### Mean nearest-neighbour distance and surface energy of films that contain arsenic

Calculated with PET-OMat-S in UPET, the mean nearest-neighbour distance and surface energy of 19 films that contain arsenic are listed here.

```
crystal,crystal structure,film,mean nearest-neighbour distance (Å),surface energy (J/m²)
ZrRuAs(10-10),P-62m,11.3 Å,2.590,1.834
GaNi2As(100),Pmn2_1,10.4 Å,2.349,1.210
SrCu4As2(10-10),R-3m,4.9 Å,2.503,0.918
CrAs(010),Pnma,3.6 Å,2.439,0.742
Al2GaAs2P(010),Imm2,18.0 Å,2.411,0.729
NaCuAs(11-20),P6_3/mmc,8.1 Å,2.522,0.697
AlGa2As3(11-20),P3m1,10.2 Å,2.470,0.606
AlGa5As6(010),Cm,6.1 Å,2.473,0.583
AlGa4SbAs4(100),Imm2,8.3 Å,2.494,0.535
NiAs2(111),fluorite,10.2 Å,2.498,0.499
Al3In2As3P2(11-20),R3m,4.1 Å,2.407,0.495
Al2GaSbAs2(100),I-4m2,4.2 Å,2.466,0.476
Mg2AsI(11-20),P3m1,6.2 Å,2.663,0.463
Ga5Sb4As(010),Cm,8.5 Å,2.599,0.447
In5As2P3(100),I-4m2,4.3 Å,2.552,0.424
Al3GaBiAs3(11-20),R3m,4.1 Å,2.470,0.414
Ga3As2N(100),I-4m2,3.8 Å,2.167,0.350
In2SbAs(11-20),P3m1,9.0 Å,2.709,0.315
GaInAsN(11-20),R3m,3.6 Å,2.114,-0.008
```

At the ends of the surface energy range stand GaInAsN(11-20), with -0.008 J/m², and ZrRuAs(10-10), with 1.834 J/m². Knowing the surface energy of a crystal here says little about its mean nearest-neighbour distance. For the 4 crystals that contain indium, the surface energy averages 0.306 J/m². The remaining crystals average 0.700 J/m².